## Band gaps of crystals of space group R-3 that contain oxygen: Calculated Values

The table lists the band gaps of 13 crystals of space group R-3 that contain oxygen, calculated with PBE in SIESTA 5.4.2. Structures come from a prior relaxation with PBEsol. Unlike the other columns, the mean atomic mass follows directly from the formula.

| crystal | band gap (eV) | mean atomic mass (u) |
|---|---|---|
| La2TiFeO6 | 0.0 | 47.8 |
| TiFeO3 | 0.0 | 30.3 |
| Ba2LaRuO6 | 0.2 | 61.1 |
| TaNbAg2O6 | 1.4 | 58.6 |
| MgAg2C2O6 | 1.5 | 32.7 |
| LiNbO3 | 3.1 | 29.6 |
| MgTiO3 | 3.6 | 24.0 |
| Ba2LaTaO6 | 3.7 | 69.1 |
| CaMgGe2O6 | 4.0 | 30.6 |
| AlGaO3 | 4.0 | 28.9 |
| Li8ZrO6 | 5.0 | 16.2 |
| CaMgC2O6 | 5.1 | 18.4 |
| CaMgSi2O6 | 5.3 | 21.7 |

As the mean atomic mass increases, the band gap mostly decreases. Compare Ba2LaTaO6 with TiFeO3: the mean atomic mass is 69.1 u against 30.3 u, while the band gap is 3.7 eV against 0.0 eV, so Ba2LaTaO6 has the larger band gap despite the higher mean atomic mass. The 3 crystals that contain calcium have a mean band gap of 4.8 eV, the others one of 2.2 eV.